A table of effective hole mass and band gap for crystals that contain silicon

We report the effective hole mass and band gap of 19 crystals that contain silicon, calculated at the PBE+D3 level with CP2K. As is common for PBE+D3, the calculated band gaps are usually smaller than measured ones.

| crystal | structure | hole mass (mₑ) | band gap (eV) |
|---|---|---|---|
| SiO2 | Fddd | 2.3 | 6.834 |
| Si3CO8 | C2 | 2.1 | 6.257 |
| MgSiO3 | Imm2 | 1.2 | 4.240 |
| Si2GeSnO8 | P3 | 2.3 | 3.240 |
| Mg4SiSnO8 | F-43m | 3.1 | 3.033 |
| SiGeO4 | Cmmm | 1.4 | 2.531 |
| SiGeSn2O8 | P1 | 4.2 | 2.385 |
| SiS2 | C2 | 1.3 | 2.051 |
| Si2GeSnO8 | P2/m | 1.5 | 2.033 |
| SiSn3C4 | P-43m | 0.5 | 1.813 |
| SiSnC2 | P6_3mc | 0.5 | 1.813 |
| SiSe2 | C2 | 1.0 | 1.230 |
| MgCdSi2As4 | I-4 | 0.2 | 1.106 |
| SiGe2SnO8 | Pmmm | 1.6 | 0.986 |
| Si7SnC8 | P3m1 | 0.6 | 0.956 |
| SiSnSe4 | P2 | 1.0 | 0.890 |
| Li2HgSiTe4 | I-42m | 0.3 | 0.832 |
| Si5SnC6 | P3m1 | 0.6 | 0.830 |
| ZnSiN2 | R3m | 0.6 | 0.787 |

Among all entries, SiGeSn2O8 has the largest effective hole mass at 4.2 mₑ, while MgCdSi2As4 has the smallest at 0.2 mₑ. The data show a tendency for band gap to be larger where effective hole mass is larger.

Compared with SiSn3C4, SiSnSe4 has a larger effective hole mass (1.0 mₑ versus 0.5 mₑ) and yet a smaller band gap (0.890 eV versus 1.813 eV). The trend is also broken by Si5SnC6, whose effective hole mass (0.6 mₑ) is larger than that of MgCdSi2As4 (0.2 mₑ) but whose band gap (0.830 eV) is smaller than the 1.106 eV found for MgCdSi2As4.